For 6 films that contain arsenic, the table gives the ionisation energy, minimum direct gap and electron affinity as calculated with LDA. The calculations were run in SIESTA 5.4.2. Before these calculations, the structures had been relaxed with a different method, HSE06.

| crystal | crystal structure | film | ionisation energy (eV) | minimum direct gap (eV) | electron affinity (eV) |
|---|---|---|---|---|---|
| SrMg2As2(10-11) | P-3m1 | 10.1 Å | 3.83 | 1.5 | 2.3 |
| ZnInAsSe(11-20) | R3m | 8.3 Å | 5.45 | 1.3 | 4.1 |
| GaAlAs2(110) | I-42d | 14.0 Å | 5.20 | 1.3 | 4.4 |
| BaMg2As2(11-20) | P-3m1 | 13.4 Å | 3.94 | 1.3 | 2.7 |
| Al2BAs3(010) | Imm2 | 11.4 Å | 4.78 | 0.9 | 4.1 |
| ZnInAsTe(11-20) | R3m | 6.4 Å | 5.22 | 0.8 | 4.4 |

In this table, a higher ionisation energy mostly goes along with a larger electron affinity. GaAlAs2(110) and ZnInAsSe(11-20) are one counterexample. The ionisation energy of ZnInAsSe(11-20) (5.45 eV) is higher than that of GaAlAs2(110) (5.20 eV), but the electron affinity of ZnInAsSe(11-20) (4.1 eV) is smaller than that of GaAlAs2(110) (4.4 eV).